**Elastic constant C13, Young's modulus, transverse speed of sound and volume per atom of crystals that contain aluminium**

For 10 crystals that contain aluminium the table gives elastic constant C13, Young's modulus, transverse speed of sound and volume per atom. The numbers were calculated with PBEsol, run in the unnamed plane-wave code.

```
crystal                C13 (GPa)  Young's modulus (GPa)  transverse speed of sound (km/s)  volume per atom (Å³)
AlWMo2 (P4_2/mmc)            127                 347.67                              3.51                14.989
AlFeCo2 (Heusler)            166                 279.88                              3.83                11.135
AlRu (NiAs type)             158                 276.24                              3.73                13.722
AlNi2Cu (P4/mmm)             164                 236.14                              3.43                11.144
Ti4Al5Ag (P4/mmm)             98                 156.39                              3.66                15.812
Ti2Al2Cu2PtIr (P-4m2)        177                 131.03                              2.19                13.929
Al5AsP3N (R3m)                53                  97.72                              3.63                18.759
AlGaBiP (P3m1)                32                  66.89                              2.16                25.437
AlAg2BS4 (I-4)                76                  65.70                              2.34                18.127
AlIn3Sb3P (R3m)               28                  61.90                              2.15                30.620
```

Sort by transverse speed of sound and the Young's modulus mostly climbs along, though a few crystals step out of line. Compare AlRu and AlWMo2. The transverse speed of sound of AlRu is higher (3.73 km/s against 3.51 km/s), but its Young's modulus is lower (276.24 GPa against 347.67 GPa). AlFeCo2 has the highest transverse speed of sound in the table, 3.83 km/s, while AlIn3Sb3P has the lowest, 2.15 km/s.